### Calculated maximum zone-centre phonon frequency without LO shift and c-axis phonon-limited resistivity at 300 K of crystals that contain copper

Listed below are the maximum zone-centre phonon frequency without LO shift and c-axis phonon-limited resistivity at 300 K of 13 crystals that contain copper, as calculated with r2SCAN in the unnamed plane-wave code. Mean atomic masses are derived from the formulas and do not come from the calculations.

```
crystal  structure  max. phonon at Γ, no LO shift (cm⁻¹)  mean atomic mass (u)  c-axis phonon-limited resistivity at 300 K (μΩ cm)
CuIr3        P-6m2                                240.36                 160.1                                                22.6
CuPt2       I4/mmm                                227.64                 151.2                                                11.9
CuW         P4/mmm                                245.69                 123.7                                                25.8
Cu2Ir    CdI2 type                                251.51                 106.4                                                 8.5
InCuPd2     I4/mmm                                199.87                  97.8                                                 2.5
CuSn     NiAs type                                231.14                  91.1                                                 7.3
InCu2Sb      P-6m2                                226.69                  90.9                                                10.9
Cu2Rh    CdI2 type                                248.35                  76.7                                                 8.3
Cu3Pd       I4/mmm                                244.36                  74.3                                                 1.9
NiCu        P4/mmm                                287.68                  61.1                                                 4.2
Al2CuRh     P4/mmm                                375.63                  55.1                                                 8.3
AlNiCu        P3m1                                350.11                  49.7                                                 6.2
Al2Cu       I4/mcm                                332.73                  39.2                                                 5.4
```

Across the table, a higher mean atomic mass is mostly found in crystals whose c-axis phonon-limited resistivity at 300 K is higher. Not every pair follows this. Al2CuRh has a higher c-axis phonon-limited resistivity at 300 K than InCuPd2, 8.3 μΩ cm against 2.5 μΩ cm, yet its mean atomic mass is lower: 55.1 u against 97.8 u. With a c-axis phonon-limited resistivity at 300 K of 6.2 μΩ cm against 1.9 μΩ cm for Cu3Pd, AlNiCu has the higher c-axis phonon-limited resistivity at 300 K of the two. Here too the tendency fails, since the mean atomic mass of AlNiCu (49.7 u) is lower than that of Cu3Pd (74.3 u).